## Crystals of space group I-42d and their band gaps

Calculations with HSE06@PBE in GPAW 26.7.0 provide the band gaps of 9 crystals of space group I-42d, which are given in the table below. The calculations use structures that had previously been relaxed with PBEsol. The mean atomic mass follows from the formula and is therefore not a calculated result.

```
crystal  mean atomic mass (u)  band gap (eV)
MgCN2                   16.08            5.4
MgSiN2                  20.10            4.8
MgSiP2                  28.58            1.9
LiGaS2                  35.20            4.0
MgGeP2                  39.72            2.0
MgCdS2                  50.21            3.2
MgSiAs2                 50.56            1.8
MgSiSb2                 73.98            1.4
LiGaTe2                 82.97            2.4
```

The mean atomic mass and the band gap tend to move in opposite directions: where the mean atomic mass is higher, the band gap is usually smaller. Not every pair follows this pattern. For MgCdS2 the mean atomic mass is 50.21 u and for MgSiP2 it is 28.58 u, so MgCdS2 has the higher mean atomic mass, yet the band gap of MgCdS2, 3.2 eV, is larger than the 1.9 eV of MgSiP2. Another case that does not follow the tendency concerns LiGaTe2 and MgSiAs2. LiGaTe2 has the higher mean atomic mass of the two (82.97 u compared with 50.56 u), whereas its band gap is larger, at 2.4 eV compared with 1.8 eV for MgSiAs2. The band gap decreases at every step of the series MgSiN2 4.8 eV, MgSiP2 1.9 eV, MgSiAs2 1.8 eV, MgSiSb2 1.4 eV, in which one element is replaced by the next one down its group. The largest band gap is found for MgCN2 and the smallest for MgSiSb2.